For 10 crystals that contain silver, the table gives the formation energy, volume per atom and density as calculated with PBEsol in GPAW.

\begin{tabular}{lrrrr}
\hline
crystal & structure & formation energy (eV/atom) & volume per atom (Å³) & density (g/cm³) \\
\hline
Cu2AgAu & P3m1 & 0.0682 & 14.531 & 12.3 \\
InAg & CsCl type & 0.0303 & 19.897 & 9.3 \\
Ni3Ag3Sn2 & Pm & -0.0103 & 15.271 & 10.0 \\
In2Ag3Au3 & Pmm2 & -0.0261 & 18.195 & 13.1 \\
Ag12Sn3Sb & Pmm2 & -0.0334 & 18.249 & 10.1 \\
Ag3PS3 & R3c & -0.0954 & 20.090 & 5.3 \\
Na2NbAg4BiTe8 & Amm2 & -0.1332 & 33.766 & 5.5 \\
Li2Al3Ag3 & Pmmn & -0.1640 & 15.712 & 5.5 \\
Sc2CuAgS4 & I-4 & -1.1475 & 21.694 & 3.7 \\
CsKInAgCl6 & F-43m & -1.4147 & 27.447 & 3.7 \\
\hline
\end{tabular}

Na2NbAg4BiTe8 tops the table in volume per atom with 33.766 Å³, while Cu2AgAu is at the bottom with 14.531 Å³. A larger volume per atom tends to go with a lower density. In2Ag3Au3 goes against this: its volume per atom is larger than that of Ni3Ag3Sn2 (18.195 Å³ against 15.271 Å³), yet its density is higher (13.1 g/cm³ against 10.0 g/cm³). Heavier atoms on average (143.0 u for In2Ag3Au3, 92.1 u for Ni3Ag3Sn2) explain why In2Ag3Au3 is denser than Ni3Ag3Sn2 even though each of its atoms takes up more room. The volume per atom of InAg and of Ag3PS3 is almost equal, 19.897 Å³ and 20.090 Å³, yet the density differs clearly, 9.3 g/cm³ against 5.3 g/cm³.